**Crystals that contain lead: band gaps**

The 11 crystals that contain lead in the table come with their band gaps. These are HSE06@PBE results from GPAW. Structure relaxation was done separately, with PBE. The column for mean atomic mass comes from the formula alone.

```
crystal     structure  mean atomic mass (u)  band gap (eV)
CdPbSe2          P3m1                 119.4            1.5
CsLiPb2Cl6     P4/mmm                  76.7            3.0
LaNbPb2O6        Amm2                  74.2            4.0
NbPb2AsO6        Amm2                  67.8            2.5
SrPb2Cl6       I4/mmm                  79.4            3.3
PtPbBr6          R-3m                 110.2            2.0
GePbO2         Cmc2_1                  78.0            2.4
Ca2PbO4          Pbam                  50.2            2.6
K2PbO3         Cmc2_1                  55.6            2.7
CaAl4PbTe8       P422                  98.3            2.0
SnPb2S4          Ama2                  94.5            2.4
```

Where the band gap is larger, the mean atomic mass is usually lower. SrPb2Cl6 breaks the pattern when set beside NbPb2AsO6. Its band gap is larger (3.3 eV against 2.5 eV). Its mean atomic mass, however, is higher (79.4 u against 67.8 u). LaNbPb2O6 has the largest band gap here (4.0 eV). CdPbSe2 has the smallest (1.5 eV).

Calculations of this kind do not show whether all of these crystals can be made. Some of them exist only on paper.